**Data on substitution energy, distance to the site's neighbours and change in volume per atom for point defects in crystals that contain sulfur**

Values of substitution energy, distance to the site's neighbours and change in volume per atom are given for 9 point defects in crystals that contain sulfur. All were calculated with MACE-MPA-0+D3(BJ) in MACE.

```
crystal    crystal structure                      defect  substitution energy (eV)  mean distance to neighbours (Å)  change in volume (%)
HfSeS                  P-3m1  Bi-doped, cell of 36 atoms                       4.2                           2.8711                   2.5
Mo4Se3S5                P3m1  Bi-doped, cell of 36 atoms                       2.4                           2.8306                   2.0
ZrTiS4                 P-3m1  As-doped, cell of 24 atoms                       2.1                           2.7460                  -1.1
Ga4TeSe2S               P3m1  Sb-doped, cell of 32 atoms                       1.6                           2.6018                   1.4
AlAgS2                  P3m1  Sn-doped, cell of 36 atoms                       1.9                           2.5632                   2.2
CuSbS2                  Pnma  Ge-doped, cell of 32 atoms                       1.6                           2.4920                   0.6
WMoSeS3                 P3m1  Nb-doped, cell of 24 atoms                      -0.4                           2.4526                   0.8
MoTeS                   P3m1   P-doped, cell of 36 atoms                      -0.1                           2.4351                  -1.9
GeS2                P4_2/nmc  Sn-doped, cell of 24 atoms                      -0.1                           2.4141                   2.4
```

Crystals with a higher substitution energy tend to have a larger distance to the site's neighbours. An exception is Sn-doped GeS2: its substitution energy is higher than that of Nb-doped WMoSeS3 (-0.1 eV against -0.4 eV), but its distance to the site's neighbours is smaller (2.4141 Å against 2.4526 Å).

The 4 crystals that contain selenium have a mean distance to the site's neighbours of 2.6890 Å, the remaining ones a mean of 2.5301 Å. Across the table, the distance to the site's neighbours ranges from 2.4141 Å for Sn-doped GeS2 to 2.8711 Å for Bi-doped HfSeS. The energies listed are for neutral defects, with the pure elements as the reservoir for exchanged atoms.